## Numerical results for films that contain scandium: ionisation energy and electron affinity

This table contains 17 films that contain scandium. For each, the ionisation energy and electron affinity were calculated with LDA in CP2K. The crystal structures were relaxed beforehand with r2SCAN.

```
crystal            crystal structure    film  ionisation energy (eV)  electron affinity (eV)
Sc5GaN6(010)                    C2/m  14.1 Å                   3.798                     3.3
ScGaO3(001)                     Pnma  10.0 Å                   6.759                     4.0
Sc2GeTe4(100)                  I-4m2   5.9 Å                   5.291                     4.5
Sc4AlInN6(010)                  C2/m   9.4 Å                   3.936                     2.9
YSc2InN4(100)                 I4/mmm   4.6 Å                   3.877                     2.7
ScAlN2(110)                   P4/mmm  15.0 Å                   3.938                     2.9
ScAl2InN4(11-20)                P3m1   6.6 Å                   5.155                     3.6
ScTlS2(11-20)               P6_3/mmc   5.6 Å                   4.699                     3.5
Sc3AlN4(010)                    C2/m   7.7 Å                   3.768                     3.2
Cs2ScCoBr6(10-10)              P-3m1   6.6 Å                   3.175                     2.6
ScOF(010)                     P2_1/c  10.2 Å                   4.105                     1.3
Sc4InN5(010)                    Immm   6.8 Å                   4.212                     3.6
YScInN3(110)                    I4mm   7.0 Å                   4.074                     3.2
ScGa3C3(11-20)                 P-6m2   8.6 Å                   4.148                     3.9
ScInO3(0001)                     R-3   9.6 Å                   6.706                     3.9
YSc4N5(001)                     I4/m   6.8 Å                   3.768                     3.6
ScGaCu2O4(11-20)               P-3m1   7.7 Å                   4.748                     3.8
```

The ionisation energy ranges from 3.175 eV for Cs2ScCoBr6(10-10) to 6.759 eV for ScGaO3(001). Ordering the crystals by electron affinity shows that the ionisation energy is generally higher where the electron affinity is larger. YSc4N5(001) and ScOF(010) depart from this tendency. The electron affinity of YSc4N5(001) is larger (3.6 eV against 1.3 eV), but its ionisation energy is lower (3.768 eV against 4.105 eV). A mean ionisation energy of 5.580 eV is found for the 4 crystals that contain oxygen, compared with 4.141 eV for the rest.